### Change in volume per atom, substitution energy and distance to the site's neighbours across yttrium-doped crystals

Here are 19 yttrium-doped crystals, each with its change in volume per atom, substitution energy and distance to the site's neighbours. The numbers come from calculations with PET-MAD-S 1.6, run in UPET.

```
crystal     crystal structure                                                            defect  change in volume (%)  substitution energy (eV)  mean distance to neighbours (Å)
CdO                 rock salt                                         Y-doped, cell of 32 atoms                 0.883                    -6.253                            2.300
WN                    WC type                                         Y-doped, cell of 36 atoms                 2.185                    -2.916                            2.330
Au                        fcc                                         Y-doped, cell of 27 atoms                 1.512                    -2.719                            2.961
Mg2Zn3CdO6                 Cm                                         Y-doped, cell of 36 atoms                 2.422                    -1.319                            2.139
ThBiSe                 P4/nmm                                         Y-doped, cell of 24 atoms                -0.096                    -0.504                            3.247
CaCu5                  P6/mmm                                         Y-doped, cell of 36 atoms                -0.291                    -0.428                            3.104
SrCu4As2                 R-3m                                         Y-doped, cell of 28 atoms                -2.385                    -0.197                            3.235
LuH2                   I4/mmm  Y-doped, −2% biaxial strain in the (001) plane, cell of 24 atoms                 1.008                    -0.034                            2.196
BaPd2As2               I4/mmm                                         Y-doped, cell of 25 atoms                -2.424                     0.035                            3.389
ZrZn2             cubic Laves                                         Y-doped, cell of 24 atoms                 1.380                     0.169                            3.122
LaC2                   I4/mmm                                         Y-doped, cell of 24 atoms                -2.494                     0.175                            2.731
LaIn3              Cu3Au type                                         Y-doped, cell of 32 atoms                -0.931                     0.276                            3.304
Ba3P4                    Fdd2                                         Y-doped, cell of 28 atoms                -2.319                     0.313                            3.122
KLaSiS4                P2_1/m                                         Y-doped, cell of 28 atoms                -0.991                     0.418                            2.805
LiLaSb2                P4/nmm                                         Y-doped, cell of 32 atoms                -1.016                     0.503                            3.424
LaTe                rock salt                                         Y-doped, cell of 32 atoms                -0.725                     0.658                            3.134
ZrHfC                  Pmn2_1                                         Y-doped, cell of 24 atoms                 2.079                     1.057                            2.423
TiN                 rock salt                                         Y-doped, cell of 32 atoms                 3.151                     1.154                            2.250
ZrTiC2                   R-3m                                         Y-doped, cell of 28 atoms                 1.429                     2.074                            2.400
```

Y-doped TiN has the largest change in volume per atom in the table. The smallest belongs to Y-doped LaC2. Crystals with a larger change in volume per atom tend to have a smaller distance to the site's neighbours. Y-doped ThBiSe and Y-doped LaC2 go against this tendency. Y-doped ThBiSe has the larger change in volume per atom, -0.096 % against -2.494 %. Yet its distance to the site's neighbours is larger, 3.247 Å against 2.731 Å. The defects carry no charge. Their energies refer to atoms exchanged with the pure elements.